For each of 6 crystals of the CdI2 type that contain germanium, the table gives density and volume per atom. Values are results of PBE calculations carried out with VASP.

```
crystal  density (g/cm³)  volume per atom (Å³)
In2Ge               6.69                 25.00
Ge2Sn               6.43                 22.71
Ge2Sb               6.42                 23.04
Ge2As               6.04                 20.18
Ge2N                5.72                 15.41
SiGe2               5.04                 19.04
```

In general, the volume per atom is larger where the density is higher. The relation is a tendency, not a rule. The tendency does not hold for Ge2Sn compared with Ge2Sb. With a higher density (6.43 g/cm³, against 6.42 g/cm³ for Ge2Sb), Ge2Sn has a smaller volume per atom, 22.71 Å³ against 23.04 Å³. The density follows from mean atomic mass over volume per atom. For mass in u and volume in Å³, a factor of 1.6605 converts the result to g/cm³. In2Ge has the largest volume per atom in this set (25.00 Å³). The smallest value is that of Ge2N (15.41 Å³).